Below are the volume per atom and density of 14 crystals that contain silver. They were calculated with SevenNet 0.13.0, using SevenNet-l3i5+D3(BJ). The mean atomic mass followed from the formula and was not part of the calculated results.

| crystal | structure | mean atomic mass (u) | volume per atom (Å³) | density (g/cm³) |
|---|---|---|---|---|
| AgCNO | P2_1/m | 37 | 14.351 | 4.336 |
| Ag2O | Pn-3m | 77 | 18.279 | 7.017 |
| Na6AgAuO2 | Fm-3m | 47 | 19.336 | 4.077 |
| Na3AgO | Pm-3m | 39 | 20.116 | 3.184 |
| Li3AgBr4 | R-3m | 56 | 20.779 | 4.478 |
| AlGaAg2S4 | Ama2 | 55 | 21.313 | 4.292 |
| LaAgSO | P3m1 | 74 | 21.579 | 5.672 |
| ZnAg2SnS4 | I-42m | 66 | 22.646 | 4.840 |
| NaAgHI | P4mm | 65 | 23.488 | 4.574 |
| AgBiSCl2 | Cmcm | 84 | 23.548 | 5.921 |
| GaAgSe2 | I-42d | 84 | 24.764 | 5.625 |
| LaAgTeO | P3m1 | 98 | 25.376 | 6.386 |
| CdAg2GeSe4 | I-42m | 90 | 26.203 | 5.677 |
| AlAgTe2 | I-42d | 98 | 30.139 | 5.373 |

A higher mean atomic mass generally went together with a larger volume per atom. One exception was Ag2O: its mean atomic mass was higher than that of AlGaAg2S4 (77 u against 55 u), yet its volume per atom was smaller (18.279 Å³ against 21.313 Å³). LaAgSO also departed from the tendency when compared with NaAgHI. Its mean atomic mass was higher (74 u against 65 u), but its volume per atom was smaller (21.579 Å³ against 23.488 Å³). At 30.139 Å³, AlAgTe2 showed the largest volume per atom of the table. AgCNO showed the smallest volume per atom, at 14.351 Å³. The mean volume per atom was 19.840 Å³ for the 6 crystals that contain oxygen, and 24.110 Å³ for the rest.